# Computed change in volume per atom, distance to the site's neighbours and density of states near the Fermi level for a set of point defects in crystals that contain aluminium

For 10 point defects in crystals that contain aluminium, the change in volume per atom, distance to the site's neighbours and density of states near the Fermi level were calculated with MS2, using VASP 6.6.1. The table collects the results.

```json
[
  {"crystal": "ZrAlCu", "crystal structure": "Imma", "defect": "25% Hf", "change in volume (%)": -0.794, "mean distance to neighbours (Å)": 3.03, "DOS within 0.4 eV of the Fermi level (states/eV per atom)": 0.91},
  {"crystal": "ZrHf3Al2N2", "crystal structure": "P3m1", "defect": "25% Ga", "change in volume (%)": -0.562, "mean distance to neighbours (Å)": 3.02, "DOS within 0.4 eV of the Fermi level (states/eV per atom)": 0.33},
  {"crystal": "ZrAlNi", "crystal structure": "P-62m", "defect": "11.1% Ga", "change in volume (%)": -0.381, "mean distance to neighbours (Å)": 2.82, "DOS within 0.4 eV of the Fermi level (states/eV per atom)": 0.54},
  {"crystal": "Ti2Al3Ru", "crystal structure": "I-4m2", "defect": "16.7% Ge", "change in volume (%)": -0.316, "mean distance to neighbours (Å)": 2.88, "DOS within 0.4 eV of the Fermi level (states/eV per atom)": 0.52},
  {"crystal": "Al3Ir", "crystal structure": "P6_3/mmc", "defect": "16.7% Ga", "change in volume (%)": 0.004, "mean distance to neighbours (Å)": 2.75, "DOS within 0.4 eV of the Fermi level (states/eV per atom)": 0.25},
  {"crystal": "Al4Ni3Cu", "crystal structure": "R-3m", "defect": "25% Ga", "change in volume (%)": 0.132, "mean distance to neighbours (Å)": 2.65, "DOS within 0.4 eV of the Fermi level (states/eV per atom)": 0.33},
  {"crystal": "BaAl9Fe2", "crystal structure": "P6/mmm", "defect": "25% Cu", "change in volume (%)": 0.692, "mean distance to neighbours (Å)": 2.52, "DOS within 0.4 eV of the Fermi level (states/eV per atom)": 0.28},
  {"crystal": "SrAl2Si2", "crystal structure": "P-3m1", "defect": "Cd-doped, cell of 30 atoms", "change in volume (%)": 0.923, "mean distance to neighbours (Å)": 2.66, "DOS within 0.4 eV of the Fermi level (states/eV per atom)": 0.14},
  {"crystal": "Ti2AlC", "crystal structure": "P6_3/mmc", "defect": "25% Sn", "change in volume (%)": 1.721, "mean distance to neighbours (Å)": 3.00, "DOS within 0.4 eV of the Fermi level (states/eV per atom)": 0.39},
  {"crystal": "AlCuPt2", "crystal structure": "P4/mmm", "defect": "25% Sn", "change in volume (%)": 3.205, "mean distance to neighbours (Å)": 2.74, "DOS within 0.4 eV of the Fermi level (states/eV per atom)": 0.22}
]
```

There is a tendency for the change in volume per atom to be smaller in crystals whose density of states near the Fermi level is higher. Ti2AlC with 25% Sn and Al3Ir with 16.7% Ga go against the tendency. With 0.39 states/eV per atom against 0.25 states/eV per atom, the density of states near the Fermi level of Ti2AlC with 25% Sn is higher, while its change in volume per atom, 1.721 %, is larger than that of Al3Ir with 16.7% Ga, 0.004 %. Another exception: Ti2Al3Ru with 16.7% Ge has a higher density of states near the Fermi level than ZrHf3Al2N2 with 25% Ga (0.52 states/eV per atom against 0.33 states/eV per atom), yet its change in volume per atom is larger, −0.316 % compared with −0.562 %. Averaged over the 3 crystals that contain zirconium, the change in volume per atom is −0.579 %. For the remaining crystals it is 0.909 %.